**Computed values of band gaps, crystals that contain arsenic**

For 10 crystals that contain arsenic, we calculated the band gaps with LDA, using PySCF. The results are collected in the following table. The crystal structures had been relaxed with r2SCAN before these calculations. Keep in mind that the mean atomic mass comes from the chemical formula, not from the calculations.

| crystal | mean atomic mass (u) | band gap (eV) |
|---|---|---|
| BaSn2AsP (P4mm) | 96 | 0.00 |
| Al2InAsP2 (Cm) | 51 | 1.48 |
| Mo3AsP2 (R32) | 71 | 0.00 |
| AlInAs2 (R3m) | 73 | 0.38 |
| B3Sb2As (Imm2) | 58 | 0.76 |
| LiZnAs (half-Heusler) | 49 | 0.53 |
| In6SbAsP4 (C222) | 84 | 0.00 |
| InAs (zinc blende) | 95 | 0.00 |
| B6As (R-3m) | 20 | 2.68 |
| Al3InAs4 (I-42m) | 62 | 1.22 |

On the whole, a higher mean atomic mass tends to come with a smaller band gap. An exception: Al3InAs4 has a mean atomic mass of 62 u and LiZnAs one of 49 u, so the mean atomic mass of Al3InAs4 is higher. Even so, the band gap of Al3InAs4 (1.22 eV) is larger than that of LiZnAs (0.53 eV).